Results for crystals that contain oxygen: density, elastic constant C44 and mean nearest-neighbour distance

Below are the density, elastic constant C44 and mean nearest-neighbour distance of 7 crystals that contain oxygen. All values were calculated with rSCAN using VASP.

| crystal | density (g/cm³) | C44 (GPa) | mean nearest-neighbour distance (Å) |
|---|---|---|---|
| MgO (rock salt) | 3.65 | 161 | 2.093 |
| GeO2 (rutile) | 6.17 | 159 | 1.886 |
| SnO2 (rutile) | 6.93 | 102 | 2.056 |
| HfPbO3 (cubic perovskite) | 10.34 | 80 | 2.228 |
| CaO (rock salt) | 3.38 | 77 | 2.398 |
| CdO (rock salt) | 8.12 | 52 | 2.359 |
| BaO (rock salt) | 6.01 | 35 | 2.768 |

Crystals with a larger mean nearest-neighbour distance mostly have a lower elastic constant C44. Against the tendency, MgO has a larger mean nearest-neighbour distance than GeO2 (2.093 Å against 1.886 Å) and still an elastic constant C44 that is higher, 161 GPa against 159 GPa. With 161 GPa, MgO has the highest elastic constant C44 listed, while BaO has the lowest at 35 GPa.